Below are 18 tin-doped crystals with their substitution energy and maximum gap near the Fermi level. The values come from PBE calculations in VASP.

| crystal | crystal structure | defect | substitution energy (eV) | max. gap near the Fermi level (eV) |
|---|---|---|---|---|
| V3Bi3N8 | Pm | Sn-doped, cell of 28 atoms | 3.947 | 0.67 |
| Sc2AlN3 | Immm | Sn-doped, cell of 30 atoms | 5.213 | 0.87 |
| Ca3SbN | Pm-3m | Sn-doped, cell of 35 atoms | 1.477 | 0.33 |
| ScInN2 | P-3m1 | Sn-doped, cell of 36 atoms | 0.346 | 0.69 |
| CdPtF6 | R-3 | Sn-doped, cell of 32 atoms | −5.464 | 2.02 |
| AlCuGe2P4 | I-4 | Sn-doped, cell of 32 atoms | 1.857 | 0.36 |
| SiGe | zinc blende | Sn-doped, cell of 32 atoms | 0.461 | 0.61 |
| GaP | R3m | Sn-doped, +1.6% biaxial strain in the (111) plane, cell of 32 atoms | 1.737 | 1.14 |
| GaInS3 | Cm | Sn-doped, cell of 30 atoms | 1.006 | 0.63 |
| MgZn3CdO5 | R3m | Sn-doped, cell of 40 atoms | −0.433 | 0.26 |
| In2O3 | Ia-3 | Sn-doped, cell of 40 atoms | −0.037 | 0.78 |
| Ca2In2O5 | Ima2 | Sn-doped, cell of 36 atoms | 0.659 | 0.76 |
| Sc3AlN4 | I4/mmm | Sn-doped, cell of 32 atoms | 5.151 | 0.61 |
| YScInN3 | Imm2 | Sn-doped, cell of 30 atoms | 0.879 | 1.19 |
| LiBeAs | P4/nmm | Sn-doped, cell of 24 atoms | 1.847 | 0.46 |
| GaAlN2 | R3m | Sn-doped, cell of 28 atoms | 3.216 | 2.03 |
| Mg4SiGeO8 | P3m1 | Sn-doped, cell of 28 atoms | 3.826 | 1.41 |
| Si7Ge3 | C2 | Sn-doped, cell of 30 atoms | 0.464 | 0.61 |

The maximum gap near the Fermi level does not follow the substitution energy in any evident way in these data. The largest maximum gap near the Fermi level belongs to Sn-doped GaAlN2 (2.03 eV) and the smallest to Sn-doped MgZn3CdO5 (0.26 eV).